We calculate the density of states near the Fermi level, change in volume per atom and substitution energy of 10 gold-doped crystals with PBEsol in the unnamed code and collect the values in the table below.

| crystal | crystal structure | defect | DOS within 0.4 eV of the Fermi level (states/eV per atom) | change in volume (%) | substitution energy (eV) |
|---|---|---|---|---|---|
| Cu4Pd | C2/m | Au-doped, cell of 30 atoms | 0.32 | 0.742 | 0.232 |
| ZrPd7As2 | I4/mmm | Au-doped, cell of 30 atoms | 0.46 | 0.694 | 0.666 |
| ThNi2 | cubic Laves | Au-doped, cell of 24 atoms | 1.04 | 2.306 | 0.123 |
| HgPt5P | P4/mmm | Au-doped, cell of 28 atoms | 0.42 | 0.438 | 0.008 |
| AlPt3 | I4/mcm | Au-doped, cell of 32 atoms | 0.49 | 0.522 | 0.523 |
| VIr3 | I4/mmm | Au-doped, cell of 32 atoms | 0.78 | 0.706 | 1.107 |
| Th3Tl5 | Cmcm | Au-doped, cell of 32 atoms | 0.63 | −0.825 | −0.706 |
| Co3NiSi4 | R3 | Au-doped, cell of 32 atoms | 0.37 | 2.692 | 2.849 |
| PdSe2 | Pa-3 | Au-doped, cell of 24 atoms | 0.56 | 1.682 | 1.067 |
| In | I4/mmm | Au-doped, cell of 32 atoms | 0.43 | −1.302 | −0.036 |

Sorting by the density of states near the Fermi level leaves the substitution energy without any clear pattern. Au-doped Cu4Pd shows the lowest density of states near the Fermi level, 0.32 states/eV per atom, and Au-doped ThNi2 the highest, 1.04 states/eV per atom.

The defects are neutral, and their energies refer to atoms exchanged with the pure elements.